Computed minimum direct gap and maximum zone-centre phonon frequency without LO shift of crystals of space group C2

The table lists 15 crystals of space group C2. For each, it gives the minimum direct gap and maximum zone-centre phonon frequency without LO shift. The values were calculated with PBEsol in the unnamed code.

```
crystal      minimum direct gap (eV)  max. phonon at Γ, no LO shift (cm⁻¹)
Cd2Sn2AsP3                       0.2                                   331
Zn2Cd2Te3Se                      0.8                                   201
Cu2B2Te3S                        0.8                                   596
Si3Ge3N8                         3.0                                   911
Cd2Ge2AsP3                       0.5                                   370
HfSiO4                           4.6                                  1146
Ga2Cu2Se3S                       0.3                                   322
V2ZnO6                           2.6                                   985
NaCuH2O2                         2.3                                  3433
Na2Al2SeS3                       3.2                                   445
Cd2Si2AsP3                       1.2                                   473
Si5Sn7                           0.2                                   414
Al2Au2SeS3                       1.9                                   420
Si5Ge6Sn                         0.5                                   401
Ge3CO8                           3.4                                  1066
```

Of all the crystals, NaCuH2O2 reached the highest maximum zone-centre phonon frequency without LO shift: 3433 cm⁻¹. Zn2Cd2Te3Se had the lowest maximum zone-centre phonon frequency without LO shift: 201 cm⁻¹. A larger minimum direct gap generally went with a higher maximum zone-centre phonon frequency without LO shift. This was a tendency, not a strict rule. An exception appeared with Zn2Cd2Te3Se. Its minimum direct gap of 0.8 eV exceeded the 0.2 eV of Si5Sn7. Its maximum zone-centre phonon frequency without LO shift of 201 cm⁻¹ was nonetheless lower than that of Si5Sn7, which was 414 cm⁻¹. The mean maximum zone-centre phonon frequency without LO shift was 1658 cm⁻¹ for the 4 crystals that contain oxygen. It was 444 cm⁻¹ for all other crystals. Consider Cd2Si2AsP3 473 cm⁻¹, Cd2Ge2AsP3 370 cm⁻¹, Cd2Sn2AsP3 331 cm⁻¹. Only one element changed, moving down a group. The maximum zone-centre phonon frequency without LO shift decreased every time.